Below are 13 crystals of space group P2/m that contain molybdenum. Their transverse speed of sound and mean nearest-neighbour distance were calculated using PET-MAD-S 1.6 as implemented in UPET 0.3.1.

```
crystal    transverse speed of sound (km/s)  mean nearest-neighbour distance (Å)
Ti2NbMoN4                             4.344                               2.1229
TaRe2Mo                               2.133                               2.7131
TaNbMo2                               2.367                               2.7786
Ta2Mo2CN                              2.577                               2.1318
W3Mo5                                 2.751                               2.7357
NbMo5                                 3.028                               2.7205
NbMo3N4                               4.420                               2.1823
HfNbMo2N4                             4.234                               2.2067
HfNbMo2                               2.346                               2.7860
NbVMo2O8                              4.389                               1.9616
HfTiMo2N4                             4.257                               2.1792
ZrWMo2N4                              4.116                               2.1854
ZrHfMo2N4                             4.173                               2.2208
```

On the whole, the mean nearest-neighbour distance is smaller where the transverse speed of sound is higher. Not every pair fits. HfNbMo2N4 has a transverse speed of sound of 4.234 km/s and Ta2Mo2CN one of 2.577 km/s, yet the mean nearest-neighbour distance of HfNbMo2N4 (2.2067 Å) is larger than that of Ta2Mo2CN (2.1318 Å). HfNbMo2 has the largest mean nearest-neighbour distance in the table (2.7860 Å), and NbVMo2O8 the smallest mean nearest-neighbour distance (1.9616 Å).